Computed density of states near the Fermi level, work function and mean nearest-neighbour distance of films with (110) faces

This log entry collects the density of states near the Fermi level, work function and mean nearest-neighbour distance of 10 films with (110) faces, calculated at the r2SCAN level in VASP.

| crystal | crystal structure | film | DOS within 0.2 eV of the Fermi level (states/eV per atom) | work function (eV) | mean nearest-neighbour distance (Å) |
|---|---|---|---|---|---|
| LaB6(110) | Pm-3m | 5.8 Å | 0.40 | 4.9 | 1.873 |
| TiNbGe4(110) | F222 | 4.3 Å | 0.37 | 4.4 | 2.605 |
| NbRh(110) | P4/mmm | 8.0 Å | 1.12 | 4.4 | 2.732 |
| Zr2Cu(110) | I4/mmm | 6.8 Å | 1.25 | 3.9 | 2.743 |
| TiAlRu2(110) | P4/mmm | 6.4 Å | 0.80 | 4.6 | 2.565 |
| W6C5(110) | C2/m | 4.4 Å | 0.47 | 4.3 | 2.016 |
| AlRu2W(110) | Heusler | 4.3 Å | 0.50 | 4.8 | 2.497 |
| HfAl(110) | Cmcm | 12.3 Å | 0.83 | 3.2 | 2.726 |
| LiGa2Ir(110) | Heusler | 6.4 Å | 0.41 | 4.4 | 2.569 |
| ScAg(110) | CsCl type | 14.4 Å | 0.91 | 3.7 | 2.889 |

The highest density of states near the Fermi level in the table belongs to Zr2Cu(110) (1.25 states/eV per atom), the lowest density of states near the Fermi level to TiNbGe4(110) (0.37 states/eV per atom). As a rule, though with exceptions, the density of states near the Fermi level is higher in crystals whose mean nearest-neighbour distance is larger. Not every pair follows the tendency. The mean nearest-neighbour distance of TiNbGe4(110) is larger than that of W6C5(110) (2.605 Å versus 2.016 Å), while its density of states near the Fermi level of 0.37 states/eV per atom is lower than the 0.47 states/eV per atom of W6C5(110). TiNbGe4(110) and TiAlRu2(110) have nearly the same mean nearest-neighbour distance (2.605 Å and 2.565 Å), but their density of states near the Fermi level differs clearly: 0.37 states/eV per atom against 0.80 states/eV per atom.